**Band gap and mean nearest-neighbour distance of crystals of space group Pnma**

For 13 crystals of space group Pnma, rev-vdW-DF2 calculations in VASP 6.6.1 yield the band gap and mean nearest-neighbour distance shown in the table.

| crystal | band gap (eV) | mean nearest-neighbour distance (Å) |
|---|---|---|
| MgGeO3 | 2.951 | 1.9349 |
| GeO | 1.405 | 1.9400 |
| MoS3 | 0.636 | 2.1977 |
| CaF2 | 7.762 | 2.3129 |
| As2S3 | 1.058 | 2.3294 |
| MoSe3 | 0.163 | 2.3588 |
| AsSI | 1.221 | 2.5244 |
| SbSCl | 1.529 | 2.6292 |
| SnCl2 | 3.065 | 2.7377 |
| BiSCl | 1.763 | 2.7396 |
| BiSeCl | 1.577 | 2.8474 |
| SnTe | 0.000 | 2.9767 |
| PbICl | 2.639 | 3.1027 |

In this set the mean nearest-neighbour distance does not follow the band gap in any clear way. At 3.1027 Å, the mean nearest-neighbour distance of PbICl is the largest in the set. MgGeO3 has the smallest, 1.9349 Å.